The values in the table were not taken from experiment but calculated with PBE0+D3(BJ) in the unnamed code: they gave the minimum direct gaps of 6 crystals that contain gallium. We took the crystal structures as previously relaxed with r2SCAN. The mean atomic mass needed no calculation of the kind described above, since it followed from the formula alone.

```json
[
  {"crystal": "AlGa2InSb4", "structure": "R3m", "mean atomic mass (u)": 96.04, "minimum direct gap (eV)": 0.950},
  {"crystal": "AlGa2InAs4", "structure": "R3m", "mean atomic mass (u)": 72.62, "minimum direct gap (eV)": 1.391},
  {"crystal": "YGa6InN8", "structure": "C2/m", "mean atomic mass (u)": 45.88, "minimum direct gap (eV)": 1.885},
  {"crystal": "YScGa6N8", "structure": "C2/m", "mean atomic mass (u)": 41.52, "minimum direct gap (eV)": 1.941},
  {"crystal": "YAlGa6N8", "structure": "C2/m", "mean atomic mass (u)": 40.39, "minimum direct gap (eV)": 2.299},
  {"crystal": "AlGa2InP4", "structure": "R3m", "mean atomic mass (u)": 50.64, "minimum direct gap (eV)": 2.458}
]
```

The table showed a tendency for the minimum direct gap to be smaller in crystals whose mean atomic mass was higher. Comparing AlGa2InP4 with YScGa6N8 gave a counterexample. The mean atomic mass of AlGa2InP4, 50.64 u, was higher than that of YScGa6N8, 41.52 u, whereas its minimum direct gap, 2.458 eV, was larger than the 1.941 eV found for YScGa6N8. Along the series AlGa2InP4 2.458 eV, AlGa2InAs4 1.391 eV, AlGa2InSb4 0.950 eV, where one element moved down its group, the minimum direct gap dropped steadily. Reading down the column, we found the largest minimum direct gap for AlGa2InP4 (2.458 eV) and the smallest minimum direct gap for AlGa2InSb4 (0.950 eV).